### A look at the minimum optical phonon frequency, Debye temperature and Poisson's ratio of crystals that contain tellurium

Using LAMMPS and Stillinger-Weber, I worked out the minimum optical phonon frequency, Debye temperature and Poisson's ratio of 13 crystals that contain tellurium. The results are gathered in the table.

| crystal | structure | min. optical phonon at Γ (cm⁻¹) | elastic Debye temperature (K) | Poisson's ratio |
|---|---|---|---|---|
| Zn2TeS | R3m | 84.8 | 312.5 | 0.33 |
| Zn3Te2S | P3m1 | 55.4 | 279.9 | 0.33 |
| Cd2TeS | P3m1 | 72.1 | 235.4 | 0.27 |
| Zn2CdTe2Se | Cm | 70.3 | 230.5 | 0.31 |
| Zn5HgTe4Se2 | P3m1 | 27.8 | 219.8 | 0.33 |
| Zn3CdTe3Se | P3m1 | 40.8 | 215.8 | 0.32 |
| Cd3HgTe2Se2 | Pmm2 | 47.5 | 196.3 | 0.30 |
| ZnCd3Te4 | Pm | 53.2 | 194.8 | 0.30 |
| Cd2HgTe2Se | I-4m2 | 53.9 | 184.8 | 0.31 |
| Zn2HgTe3 | I-4m2 | 51.5 | 176.3 | 0.34 |
| Hg6TeSe4S | P3m1 | 21.5 | 161.3 | 0.34 |
| CdHg6Te4Se3 | R3m | 17.5 | 154.8 | 0.34 |
| Hg3Te2S | P3m1 | 32.9 | 151.4 | 0.35 |

The minimum optical phonon frequencies range from 17.5 cm⁻¹ for CdHg6Te4Se3 up to 84.8 cm⁻¹ for Zn2TeS. Crystals with a higher minimum optical phonon frequency mostly turn out to have a higher Debye temperature as well. The rule does not hold for Cd2HgTe2Se compared with Zn5HgTe4Se2. Its minimum optical phonon frequency is higher (53.9 cm⁻¹ versus 27.8 cm⁻¹), but its Debye temperature is lower (184.8 K versus 219.8 K). A second exception involves ZnCd3Te4 and Zn3CdTe3Se: ZnCd3Te4 has the higher minimum optical phonon frequency (53.2 cm⁻¹ against 40.8 cm⁻¹), yet its Debye temperature of 194.8 K is lower than the 215.8 K of Zn3CdTe3Se. The 7 crystals that contain mercury average 36.1 cm⁻¹ in minimum optical phonon frequency. The remaining ones average 62.8 cm⁻¹.